This table holds 6 films that contain caesium. Its columns give the ionisation energy, minimum direct gap and electron affinity. All values came from optB88-vdW calculations in CP2K 2026.2. We did not relax the structures here. That had been done earlier with PBEsol.

| crystal | crystal structure | film | ionisation energy (eV) | minimum direct gap (eV) | electron affinity (eV) |
|---|---|---|---|---|---|
| CsScF4(100) | I-4m2 | 8.1 Å | 8.28 | 6.3 | 1.98 |
| CsAgCl2(001) | – | 14 Å, Ag at the surface | 7.25 | 2.3 | 5.14 |
| Cs2HfCl6(111) | Fm-3m | 17.9 Å | 7.02 | 4.3 | 2.74 |
| CsTlCl2(001) | – | 14 Å, Tl at the surface | 6.30 | 3.4 | 2.89 |
| CsRbCl2(001) | – | 14 Å, Rb at the surface | 6.16 | 4.6 | 1.62 |
| CsCl(001) | – | 14 Å, Cs at the surface | 5.91 | 4.6 | 1.28 |

Of all the crystals, CsScF4(100) reached the largest minimum direct gap: 6.3 eV. CsAgCl2(001) had the smallest minimum direct gap: 2.3 eV. We saw a tendency in the table. Where the electron affinity was larger, the minimum direct gap was mostly smaller. Compare CsScF4(100) with CsCl(001). The electron affinity of CsScF4(100) was 1.98 eV, that of CsCl(001) was 1.28 eV. The minimum direct gap came to 6.3 eV and 4.6 eV. So the minimum direct gap of CsScF4(100) was larger, against the tendency.